This entry covers 12 crystals that contain selenium. Their band gap, effective hole mass and effective electron mass were calculated with r2SCAN, using VASP. All calculations start from structures that had been relaxed with PBEsol. The mean atomic mass is given for reference. It follows from the formula alone.

```
crystal     structure  band gap (eV)  mean atomic mass (u)  hole mass (mₑ)  electron mass (mₑ)
MgCd2Se2S      Cmc2_1           2.02                 73.19             0.5               0.174
Pb3SeS2          P31m           1.52                127.45             0.3               0.290
Mg3Te2Se        P-3m1           1.01                 67.85             0.4               0.252
MgZnSe2        Pmn2_1           2.55                 61.91             0.4               0.177
MgZn2Se2S      Cmc2_1           2.70                 57.51             0.5               0.183
Ca2SeSO2          R3m           0.33                 37.20             0.8               0.617
ZnSe           P6_3mc           1.97                 72.18             0.3               0.130
NaCrSe2          R-3m           1.08                 58.23             0.7               0.431
CdPbTeSe         P3m1           0.93                131.55             0.5               0.350
MgCd3Se2S2       Amm2           1.69                 72.95             0.4               0.159
RbKSe3             Cm           0.89                 72.30             1.3               0.451
LiZnPSe4          I-4           1.92                 59.88             0.8               0.978
```

LiZnPSe4 has the largest effective electron mass in the table, at 0.978 mₑ. ZnSe has the smallest, at 0.130 mₑ. A larger effective electron mass usually goes with a larger effective hole mass here. This is a tendency, not a strict rule. Pb3SeS2 has a larger effective electron mass than MgCd2Se2S, at 0.290 mₑ against 0.174 mₑ. Yet its effective hole mass is smaller, at 0.3 mₑ against 0.5 mₑ. Averaged over the 5 crystals that contain magnesium, the effective electron mass is 0.189 mₑ. Averaged over all others, it is 0.464 mₑ.